This table gives 11 crystals that contain bromine and their elastic constant C44, elastic constant C13, elastic constant C33 and shear modulus. All values come from SevenNet-0 calculations run in SevenNet 0.13.0.

```
crystal              C44 (GPa)  C13 (GPa)  C33 (GPa)  shear modulus (GPa)
Cd2AsBr (P3m1)               2          4      11.07                 4.87
Cs2IBr (P4/mmm)              3          4      19.34                 3.10
Tl2BrF (P4/mmm)              3         10      44.31                 6.47
Rb2IBr (P4/mmm)              3          6      26.33                 5.47
CsKBrNO8 (I-4m2)             4         10      25.48                 6.24
Cs2HgPbBr6 (P4/mmm)          5         13      40.95                 7.67
Tl2PBr (P4/mmm)              5         48      77.95                 7.50
Ag3Br2F (P-3m1)              6         43      47.54                 5.87
K4HBr3 (P4/mmm)              6          4      28.56                 8.69
KGeI2Br (P4/mmm)             7          8      37.55                 9.71
Ca2PbBr6 (P-3m1)            18         29      37.65                 8.76
```

- The elastic constant C13 and the elastic constant C33 tend to rise together. A higher elastic constant C13 usually goes with a higher elastic constant C33.
- The tendency does not hold for CsKBrNO8 and K4HBr3. The elastic constant C13 of CsKBrNO8 is higher: 10 GPa against 4 GPa. But its elastic constant C33 is lower: 25.48 GPa against 28.56 GPa.
- The table holds 3 crystals that contain iodine. The mean elastic constant C13 is 6 GPa for these and 20 GPa for the rest.